# The minimum optical phonon frequency, elastic constant C12, longitudinal speed of sound and transverse speed of sound of crystals that contain niobium

Using MACE and the MACE-MPA-0 method, we computed the minimum optical phonon frequency, elastic constant C12, longitudinal speed of sound and transverse speed of sound for 7 crystals that contain niobium, and the table gathers them in one place.

```
crystal	min. optical phonon at Γ (cm⁻¹)	C12 (GPa)	longitudinal speed of sound (km/s)	transverse speed of sound (km/s)
Nb2SiN3 (P-3m1)	101.3	256	8.2	4.4
ScNbO2 (R-3m)	156.9	204	8.0	3.9
ZrNbO4 (R-3m)	98.1	175	7.7	3.7
Ta2NbC3 (I4/mmm)	113.0	285	7.3	4.1
Hf3NbC4 (R-3m)	99.4	156	7.0	4.2
ZrHf2NbO8 (R3m)	81.9	167	6.8	3.4
NbAlCoCu (P4mm)	111.2	115	5.9	3.2
```

As a rule of thumb, the longitudinal speed of sound follows the elastic constant C12 here. A crystal whose elastic constant C12 is higher mostly has a longitudinal speed of sound that is higher. One exception is Ta2NbC3. Its elastic constant C12 of 285 GPa is higher than the 204 GPa of ScNbO2, but its longitudinal speed of sound, at 7.3 km/s, is lower than that of ScNbO2, at 8.0 km/s. The elastic constant C12 ranges from 115 GPa for NbAlCoCu up to 285 GPa for Ta2NbC3.